The 12 crystals of space group R3m in the following table were each treated with PBE in VASP, and the table shows the calculated Poisson's ratio, Young's modulus, maximum zone-centre phonon frequency without LO shift and longitudinal speed of sound.

| crystal | Poisson's ratio | Young's modulus (GPa) | max. phonon at Γ, no LO shift (cm⁻¹) | longitudinal speed of sound (km/s) |
|---|---|---|---|---|
| Ga2In3Sb2As3 | 0.2719 | 63 | 237.55 | 3.85 |
| AlInAs2 | 0.2658 | 80 | 338.07 | 4.64 |
| InBSbAs | 0.2510 | 92 | 579.56 | 4.43 |
| InBSbP | 0.2357 | 109 | 664.67 | 4.98 |
| Si6SnPb | 0.2402 | 101 | 427.45 | 5.32 |
| In2AsP | 0.2780 | 71 | 288.09 | 4.27 |
| GaCuPCl | 0.2784 | 72 | 384.67 | 4.83 |
| Al4As3P | 0.2548 | 104 | 423.73 | 6.18 |
| Cu3AgSO | 0.4242 | 23 | 533.00 | 3.35 |
| Bi3Sb5 | 0.2467 | 51 | 140.93 | 2.83 |
| Ga7As2P5 | 0.2269 | 118 | 369.64 | 5.59 |
| BaCeO2F2 | 0.3572 | 77 | 562.64 | 4.73 |

The Young's modulus ranges from 23 GPa for Cu3AgSO to 118 GPa for Ga7As2P5. On the whole, the longitudinal speed of sound is higher where the Young's modulus is higher. Compare InBSbAs with GaCuPCl: InBSbAs has the higher Young's modulus (92 GPa against 72 GPa) but the lower longitudinal speed of sound (4.43 km/s against 4.83 km/s).